Table of Fermi velocity and density of states near the Fermi level for crystals that contain copper

Listed here are 13 crystals that contain copper with their Fermi velocity and density of states near the Fermi level. The values come from calculations with revTPSS, run in VASP. The geometries used here come from an earlier relaxation with r2SCAN. Being fixed by the formula, the mean atomic mass is listed for reference and was not calculated.

| crystal | structure | mean Fermi velocity (×10⁵ m/s) | DOS within 0.2 eV of the Fermi level (states/eV per atom) | mean atomic mass (u) |
|---|---|---|---|---|
| CuIr | CsCl type | 3.094 | 1.8 | 127.9 |
| CuRh2Sn | Heusler | 5.159 | 0.4 | 97.0 |
| CuAgAuSn | P3m1 | 9.226 | 0.4 | 121.8 |
| CoCuAgIr | P3m1 | 3.659 | 0.8 | 105.6 |
| Al2CuRh | P4mm | 4.917 | 0.4 | 55.1 |
| CuGeAsSe | R3m | 4.151 | 0.2 | 72.5 |
| Nb2CuRu | P4/mmm | 3.100 | 0.8 | 87.6 |
| AlCoCuW | P4mm | 3.772 | 0.5 | 83.3 |
| CoCuRhIr | P3m1 | 3.687 | 0.9 | 104.4 |
| AlCoCuIr | P3m1 | 2.547 | 0.9 | 85.4 |
| CuAu2Sn | Heusler | 9.394 | 0.3 | 144.0 |
| Al2CuPt | P4mm | 8.025 | 0.3 | 78.1 |
| CoNiCuIr | P3m1 | 3.114 | 1.0 | 93.3 |

CuAu2Sn shows the highest Fermi velocity in the table (9.394 ×10⁵ m/s), while AlCoCuIr shows the lowest (2.547 ×10⁵ m/s). The Fermi velocity and the density of states near the Fermi level mostly move in opposite directions in this table. Compared with CuGeAsSe, CuAgAuSn has a higher Fermi velocity, 9.226 ×10⁵ m/s against 4.151 ×10⁵ m/s. Even so, its density of states near the Fermi level of 0.4 states/eV per atom is higher than that of CuGeAsSe, 0.2 states/eV per atom. Close in Fermi velocity at 3.094 ×10⁵ m/s and 3.100 ×10⁵ m/s, CuIr and Nb2CuRu stand well apart in density of states near the Fermi level, at 1.8 states/eV per atom and 0.8 states/eV per atom.